For 9 crystals of four elements we calculated the volume per atom and minimum direct gap with rVV10+U, running the unnamed code, and the results are summarised below. The mean atomic mass is not a calculated result but follows from the formula.

<table>
<tr><th>crystal</th><th>structure</th><th>volume per atom (Å³)</th><th>minimum direct gap (eV)</th><th>mean atomic mass (u)</th></tr>
<tr><td>HfTiPb2O6</td><td>Pmm2</td><td>14.02</td><td>2.75</td><td>73.68</td></tr>
<tr><td>ZrTiPb2O6</td><td>Pmm2</td><td>14.20</td><td>2.70</td><td>64.95</td></tr>
<tr><td>KLaHf2O6</td><td>Amm2</td><td>14.30</td><td>3.69</td><td>63.10</td></tr>
<tr><td>KLaSn2O6</td><td>P4/mmm</td><td>13.97</td><td>1.58</td><td>51.14</td></tr>
<tr><td>KLaZr2O6</td><td>Amm2</td><td>14.55</td><td>3.44</td><td>45.64</td></tr>
<tr><td>YAl2BiO6</td><td>I-42m</td><td>10.77</td><td>2.66</td><td>44.78</td></tr>
<tr><td>LuYAl2O6</td><td>I-42m</td><td>10.27</td><td>3.77</td><td>41.38</td></tr>
<tr><td>KLaTi2O6</td><td>Amm2</td><td>12.37</td><td>2.59</td><td>36.97</td></tr>
<tr><td>YScAl2O6</td><td>I-42m</td><td>10.02</td><td>2.95</td><td>28.38</td></tr>
</table>

The largest volume per atom belongs to KLaZr2O6 (14.55 Å³), the smallest volume per atom to YScAl2O6 (10.02 Å³). Crystals with a higher mean atomic mass tend to have a larger volume per atom as well. The tendency does not hold for HfTiPb2O6 against KLaZr2O6: the mean atomic mass is higher for HfTiPb2O6 (73.68 u against 45.64 u), whereas its volume per atom is smaller (14.02 Å³ against 14.55 Å³). The 3 crystals that contain yttrium have a mean volume per atom of 10.35 Å³, against 13.90 Å³ for the rest. In KLaTi2O6 12.37 Å³, KLaZr2O6 14.55 Å³, KLaHf2O6 14.30 Å³, where one element moves down its group, the volume per atom shows no steady trend.